### Crystals of space group Fm-3m: minimum direct gap, density and volume per atom

Calculated with vdW-DF-C09 in SIESTA: minimum direct gap, density and volume per atom for 13 crystals of space group Fm-3m. The mean atomic mass is fixed by the formula and is not a result of the runs.

```
crystal    minimum direct gap (eV)  density (g/cm³)  mean atomic mass (u)  volume per atom (Å³)
Li3Bi                         0.99             5.03                 57.45                18.949
Mg2ScTaO6                     1.18             4.93                 37.05                12.475
Mg2HfTiO6                     1.25             5.06                 37.10                12.171
ScTaGe2O6                     1.60             6.08                 46.72                12.757
Ba2ZrPbO6                     1.96             7.24                 66.91                15.351
Li3Sb                         2.31             3.37                 35.65                17.558
Li3As                         2.32             2.75                 23.94                14.468
Ba2ZrTiO6                     2.32             6.22                 50.97                13.615
Ba2HfTiO6                     2.42             7.34                 59.70                13.503
HfTiPb2O6                     2.48             9.36                 73.68                13.075
ScTaPb2O6                     2.54             9.15                 73.63                13.366
CaPbF6                        3.15             3.74                 45.16                20.034
NaPF6                         7.08             2.44                 20.99                14.287
```

A higher density generally goes with a higher mean atomic mass here, though not in every case. Compare ScTaGe2O6 and Li3Bi. ScTaGe2O6 has a higher density (6.08 g/cm³ vs 5.03 g/cm³), but its mean atomic mass is lower: 46.72 u vs 57.45 u. The lower density of Li3Bi comes from a larger volume per atom (18.949 Å³, against 12.757 Å³ for ScTaGe2O6), which more than makes up for its heavier atoms. For the 8 crystals that contain oxygen, mean density is 6.92 g/cm³. For all others it is 3.47 g/cm³. HfTiPb2O6 has the highest density at 9.36 g/cm³. NaPF6 has the lowest density at 2.44 g/cm³. Density increases steadily down the group (Li3As 2.75 g/cm³, Li3Sb 3.37 g/cm³, Li3Bi 5.03 g/cm³).